For 7 crystals that contain oxygen, the band gaps were calculated with r2SCAN+SOC using VASP 6.6.1, and the results are given in the table. The geometries used here had been obtained beforehand by relaxation with r2SCAN+rVV10. The mean atomic mass is not a result of the calculations but follows directly from the chemical formula.

```
crystal          band gap (eV)  mean atomic mass (u)
NiO (P4/nmm)              0.00                    37
PbO (P4/nmm)              1.47                   112
CuO (P4/nmm)              0.00                    40
GeO (P4/nmm)              1.05                    44
NiO (rock salt)           0.69                    37
MgO (P4/mmm)              2.33                    20
SnO (Pmn2_1)              1.61                    67
```

No clear relation between mean atomic mass and band gap is apparent in this table.